Crystals of the NiAs type and their calculated lattice parameter c and Fermi velocity

All values of lattice parameter c and Fermi velocity in the table refer to 9 crystals of the NiAs type and were computed with VASP at the AM05 level.

```json
[
  {"crystal": "PtSb", "c (Å)": 5.45, "mean Fermi velocity (×10⁵ m/s)": 7.7},
  {"crystal": "PtAs", "c (Å)": 5.39, "mean Fermi velocity (×10⁵ m/s)": 6.8},
  {"crystal": "MnBi", "c (Å)": 5.63, "mean Fermi velocity (×10⁵ m/s)": 5.2},
  {"crystal": "PtBi", "c (Å)": 5.48, "mean Fermi velocity (×10⁵ m/s)": 9.0},
  {"crystal": "RhSn", "c (Å)": 5.69, "mean Fermi velocity (×10⁵ m/s)": 8.3},
  {"crystal": "MoN", "c (Å)": 5.63, "mean Fermi velocity (×10⁵ m/s)": 7.1},
  {"crystal": "TaN", "c (Å)": 5.86, "mean Fermi velocity (×10⁵ m/s)": 5.0},
  {"crystal": "NiS", "c (Å)": 5.07, "mean Fermi velocity (×10⁵ m/s)": 3.6},
  {"crystal": "MnTe", "c (Å)": 6.23, "mean Fermi velocity (×10⁵ m/s)": 3.3}
]
```

The lattice parameter c ranges from 5.07 Å for NiS to 6.23 Å for MnTe. Comparing the Fermi velocity with the lattice parameter c, we find no clear trend in this table. Replacing one element by its heavier group neighbour raises the lattice parameter c at each step of the series PtAs 5.39 Å, PtSb 5.45 Å, PtBi 5.48 Å.